### Maximum atomic spin moment, density of states near the Fermi level and work function across films with (100) faces that contain nickel

We look at 10 films with (100) faces that contain nickel. Their maximum atomic spin moment, density of states near the Fermi level and work function were calculated with LDA. The code was SIESTA 5.4.2.

| crystal | crystal structure | film | max. spin moment of an atom (μB) | DOS within 0.2 eV of the Fermi level (states/eV per atom) | work function (eV) |
|---|---|---|---|---|---|
| Ni3Pt2(100) | – | 8 Å, Pt at the surface | 0.803 | 1.69 | 5.54 |
| Fe2CoNi2Pt(100) | – | 12 Å, Pt at the surface | 2.224 | 1.20 | 5.34 |
| Ni3AuPt(100) | – | 8 Å, Au at the surface | 0.709 | 1.57 | 5.29 |
| CoNi2Pd3(100) | C2/m | 12.8 Å | 1.908 | 1.32 | 5.28 |
| Fe2CoNi2Rh(100) | – | 12 Å, Rh at the surface | 1.928 | 1.38 | 5.25 |
| Ni3PdPt(100) | – | 8 Å, Pd at the surface | 0.802 | 1.57 | 5.20 |
| FeCoNi(100) | – | 12 Å, Co at the surface | 1.914 | 1.41 | 5.10 |
| Ni6Pt(100) | C2/m | 14.9 Å | 0.699 | 1.70 | 4.82 |
| HfFe2Ni2W(100) | – | 8 Å, Fe at the surface | 1.818 | 1.14 | 4.14 |
| FeNi(100) | Pmmn | 5.0 Å | 2.908 | 1.31 | 4.08 |

The maximum atomic spin moment ranges from 0.699 μB for Ni6Pt(100) to 2.908 μB for FeNi(100). As a rule, a larger maximum atomic spin moment comes with a lower density of states near the Fermi level. The rule is not strict. Compare Fe2CoNi2Rh(100) with HfFe2Ni2W(100). Fe2CoNi2Rh(100) has the larger maximum atomic spin moment: 1.928 μB against 1.818 μB. Its density of states near the Fermi level is higher, though: 1.38 states/eV per atom against 1.14 states/eV per atom. Split the table in two. The 5 crystals that contain iron have a mean maximum atomic spin moment of 2.158 μB. The rest have a mean of 0.984 μB.